**Calculated density, band gap and volume per atom of crystals that contain aluminium**

The following entries cover 13 crystals that contain aluminium. Their density, band gap and volume per atom are calculated values, obtained with PBEsol+D3 in SIESTA. Mean atomic masses are derived from the formulae, not from the calculations.

| crystal | structure | density (g/cm³) | band gap (eV) | mean atomic mass (u) | volume per atom (Å³) |
|---|---|---|---|---|---|
| AlBN2 | P-4m2 | 3.39 | 2.934 | 16.5 | 8.05 |
| Al2O3 | R3m | 3.74 | 4.165 | 20.4 | 9.05 |
| KAlO2 | Fd-3m | 2.54 | 2.965 | 24.5 | 16.04 |
| Al2AsP | P-4m2 | 3.06 | 1.093 | 40.0 | 21.67 |
| InAlN2 | R3m | 5.48 | 0.931 | 42.5 | 12.85 |
| Al2InP3 | P3m1 | 3.29 | 1.132 | 43.6 | 21.99 |
| AlAs | wurtzite | 3.69 | 1.720 | 51.0 | 22.94 |
| GaAlAs2 | P3m1 | 4.49 | 0.849 | 61.6 | 22.79 |
| GaAlAs2 | Pmc2_1 | 4.49 | 1.102 | 61.6 | 22.79 |
| Al2Ga3As5 | R3m | 4.63 | 0.917 | 63.8 | 22.85 |
| HgAl2Se4 | I-4 | 5.43 | 1.648 | 81.5 | 24.94 |
| InAlSb2 | R3m | 5.04 | 0.533 | 96.3 | 31.71 |
| Al2HgTe4 | I-4 | 5.88 | 1.262 | 109.3 | 30.86 |

Of the crystals listed, Al2HgTe4 has the highest density, at 5.88 g/cm³, and KAlO2 the lowest, at 2.54 g/cm³. As a rule, though not without exceptions, the crystals whose mean atomic mass is higher also have the higher density.

The tendency does not hold for GaAlAs2 (P3m1) and InAlN2. With a mean atomic mass of 61.6 u, GaAlAs2 (P3m1) exceeds InAlN2 (42.5 u), while its density of 4.49 g/cm³ is lower than the 5.48 g/cm³ of InAlN2. Although the atoms of GaAlAs2 (P3m1) are heavier, it is the less dense of the two because they take up more room, with a volume per atom of 22.79 Å³ against 12.85 Å³ for InAlN2. Density is mean atomic mass divided by volume per atom, so this accounts for the difference. Al2InP3 and Al2O3 also depart from the tendency: Al2InP3 has the higher mean atomic mass (43.6 u against 20.4 u), yet its density of 3.29 g/cm³ is lower than the 3.74 g/cm³ of Al2O3. Its atoms taking up more room (21.99 Å³ per atom against 9.05 Å³), Al2InP3 is less dense than Al2O3 in spite of being made of heavier atoms. Because density is mean atomic mass divided by volume per atom, the difference in volume decides the matter.